## Elastic constant C11, bulk modulus, shear modulus and mean nearest-neighbour distance of crystals that contain ruthenium

For 7 crystals that contain ruthenium, the elastic constant C11, bulk modulus, shear modulus and mean nearest-neighbour distance were calculated with revPBE, using SIESTA. The results are given in the following table.

| crystal | structure | C11 (GPa) | bulk modulus (GPa) | shear modulus (GPa) | mean nearest-neighbour distance (Å) |
|---|---|---|---|---|---|
| TiRu | CsCl type | 403 | 208 | 107 | 2.685 |
| AlRu | CsCl type | 305 | 196 | 105 | 2.610 |
| RuMoN2 | P-3m1 | 390 | 318 | 105 | 2.172 |
| RuSi | P2_13 | 289 | 201 | 100 | 2.402 |
| HfRu | CsCl type | 366 | 195 | 97 | 2.826 |
| GaRu | CsCl type | 266 | 180 | 84 | 2.645 |
| Al2Ru | P4/mmm | 240 | 128 | 72 | 2.564 |

Among these crystals the bulk modulus is highest for RuMoN2 (318 GPa) and lowest for Al2Ru (128 GPa). In general, the bulk modulus is higher where the shear modulus is higher. One departure from this concerns TiRu and RuMoN2. Although the shear modulus of TiRu is higher, at 107 GPa against 105 GPa, its bulk modulus is lower, at 208 GPa against 318 GPa.